**Calculated maximum atomic spin moment and maximum gap near the Fermi level of point defects in crystals that contain oxygen**

Calculations with vdW-DF-cx in SIESTA 5.4.2 gave the maximum atomic spin moment and maximum gap near the Fermi level of 10 point defects in crystals that contain oxygen, which are listed in the table. Structure relaxation had been done earlier with r2SCAN.

| crystal | crystal structure | defect | max. spin moment of an atom (μB) | max. gap near the Fermi level (eV) |
|---|---|---|---|---|
| SnO2 | I4_1/amd | P-doped, cell of 30 atoms | 0.793 | 0.36 |
| Mg2Zn5O7 | R3m | Cu-doped, cell of 42 atoms | 0.539 | 0.50 |
| SnSiO4 | P2_1 | Bi-doped, cell of 24 atoms | 0.221 | 1.92 |
| In2O3 | R-3c | 25% Li | 0.369 | 2.01 |
| Ta2O5 | C2/c | 5% N | 0.629 | 2.06 |
| MgO2 | Pa-3 | 6.25% B | 0.127 | 2.11 |
| MgZnO2 | P3m1 | Zn vacancy (site 3 of 3), cell of 47 atoms | 0.263 | 2.61 |
| Ba3MgNb2O9 | P-3m1 | 16.7% Ti | 0.085 | 2.76 |
| ZnSiO3 | R-3 | In-doped, cell of 40 atoms | 0.097 | 3.37 |
| Al2SiO5 | P-1 | Al-on-Si antisite (site 1 of 2), cell of 32 atoms | 0.255 | 5.69 |

Of all entries, the Al-on-Si antisite in Al2SiO5 gave the largest maximum gap near the Fermi level (5.69 eV) and P-doped SnO2 the smallest (0.36 eV). In general, the maximum atomic spin moment was smaller where the maximum gap near the Fermi level was larger. Ta2O5 with 5% N (maximum gap near the Fermi level 2.06 eV, maximum atomic spin moment 0.629 μB) and Bi-doped SnSiO4 (maximum gap near the Fermi level 1.92 eV, maximum atomic spin moment 0.221 μB) did not fit: the crystal with the larger maximum gap near the Fermi level had the larger maximum atomic spin moment. The Al-on-Si antisite in Al2SiO5 and MgO2 with 6.25% B formed a further exception. The Al-on-Si antisite in Al2SiO5 had the larger maximum gap near the Fermi level (5.69 eV against 2.11 eV), yet its maximum atomic spin moment was larger (0.255 μB against 0.127 μB). Averaged over the 3 crystals that contain silicon, the maximum gap near the Fermi level was 3.66 eV, against 1.77 eV for the rest.